For 8 single layers, we collect here the band gap, work function and mean nearest-neighbour distance as obtained from r2SCAN+rVV10 calculations carried out in the unnamed plane-wave code.

| crystal | band gap (eV) | work function (eV) | mean nearest-neighbour distance (Å) |
|---|---|---|---|
| ZrW2MoSe8 | 0.000 | 5.593 | 2.5491 |
| C | 0.000 | 4.258 | 1.4176 |
| Hf3SnSe8 | 0.000 | 6.065 | 2.6791 |
| TaSnSe4 | 0.000 | 5.386 | 2.6166 |
| Si2Te | 0.000 | 4.155 | 2.4148 |
| TaWS4 | 0.000 | 5.999 | 2.4222 |
| CrCuBr4 | 0.000 | 5.202 | 2.5357 |
| Ti2Te2C | 0.000 | 4.638 | 2.3762 |

On the whole, the mean nearest-neighbour distance is larger where the work function is larger, although the trend is not strict. Among the departures from this tendency is TaWS4. Its work function of 5.999 eV exceeds the 5.386 eV of TaSnSe4, whereas its mean nearest-neighbour distance (2.4222 Å) is smaller than the 2.6166 Å found for TaSnSe4. Among these crystals, Hf3SnSe8 has the largest mean nearest-neighbour distance, at 2.6791 Å, while C has the smallest, at 1.4176 Å.